### Minimum direct gaps of crystals that contain gallium

For 7 crystals that contain gallium I calculated the minimum direct gaps with vdW-DF-cx, using SIESTA, and collected the results below. The geometries used here were relaxed with r2SCAN+D3(BJ) first. The mean atomic mass column isn't a calculated result. It follows directly from the formula.

\begin{tabular}{lrrr}
\hline
crystal & structure & minimum direct gap (eV) & mean atomic mass (u) \\
\hline
Ga4Te3Se & P3m1 & 0.4 & 93 \\
Ga2TeSe & P3m1 & 0.5 & 87 \\
GaSe & R3m & 1.0 & 74 \\
Ga6In2Se5S3 & P3m1 & 0.8 & 71 \\
GaInS2 & P6\_3mc & 1.1 & 62 \\
Ga3InS4 & P3m1 & 1.4 & 57 \\
GaB7N8 & Imm2 & 1.9 & 16 \\
\hline
\end{tabular}

The largest minimum direct gap belongs to GaB7N8 (1.9 eV), the smallest to Ga4Te3Se (0.4 eV). As a rule, though with exceptions, the minimum direct gap is smaller where the mean atomic mass is higher.

This does not hold for GaSe and Ga6In2Se5S3, though: the mean atomic mass of GaSe is higher (74 u compared with 71 u), yet its minimum direct gap is larger than that of Ga6In2Se5S3 (1.0 eV compared with 0.8 eV). For the 4 crystals that contain selenium, the minimum direct gap averages 0.7 eV. The others average 1.5 eV.